For this exercise we take 7 crystals that contain oxygen and tabulate their net spin moment per atom, density of states near the Fermi level and formation energy, values that were calculated with vdW-DF-C09 using SIESTA.

```
crystal	structure	net moment per atom (μB)	DOS within 0.2 eV of the Fermi level (states/eV per atom)	formation energy (eV/atom)
Sr2HfRuO6	C2/m	0.19	0.3	-2.9468
TiNbPb2O6	P4/mmm	0.00	0.2	-2.4747
SrRuO3	Imma	0.34	0.5	-2.1553
CaCo2O6	P-31m	0.44	0.6	-1.5648
MnFeBi2O6	R-3	0.70	0.4	-1.5222
CaIr2O6	P-31m	0.21	0.8	-1.5008
CaRh2O6	P-31m	0.19	0.9	-1.4381
```

Of all the crystals in the table, CaRh2O6 has the highest density of states near the Fermi level, 0.9 states/eV per atom, and TiNbPb2O6 the lowest, 0.2 states/eV per atom. If we order the crystals by density of states near the Fermi level, the formation energy mostly increases along the list, so a higher density of states near the Fermi level tends to come with a higher formation energy. One exception is Sr2HfRuO6 compared with TiNbPb2O6. Its density of states near the Fermi level of 0.3 states/eV per atom exceeds the 0.2 states/eV per atom of TiNbPb2O6, while its formation energy of -2.9468 eV/atom is lower than the -2.4747 eV/atom of TiNbPb2O6.